Below are calculated density and mean nearest-neighbour distance for 7 crystals that contain iron. Method: RPBE, program: Quantum ESPRESSO.

```
crystal    structure  density (g/cm³)  mean nearest-neighbour distance (Å)
Fe2CoNi        P-6m2              8.2                                 2.53
TiVMnFe         P4mm              6.9                                 2.52
FeB4            Pnnm              4.5                                 1.77
FeCo       CsCl type              8.0                                 2.49
LaFePtSn2      I-4m2              8.8                                 2.85
LaFePtSi2      I-4m2              8.4                                 2.57
FeRh       CsCl type              9.4                                 2.64
```

The mean nearest-neighbour distance runs from 1.77 Å for FeB4 up to 2.85 Å for LaFePtSn2. On the whole, density goes up with mean nearest-neighbour distance: where the mean nearest-neighbour distance is larger, the density tends to be higher too. Compare TiVMnFe and FeCo: TiVMnFe has a mean nearest-neighbour distance of 2.52 Å and FeCo one of 2.49 Å, so TiVMnFe has the larger mean nearest-neighbour distance. Its density is lower, though: 6.9 g/cm³ for TiVMnFe, 8.0 g/cm³ for FeCo.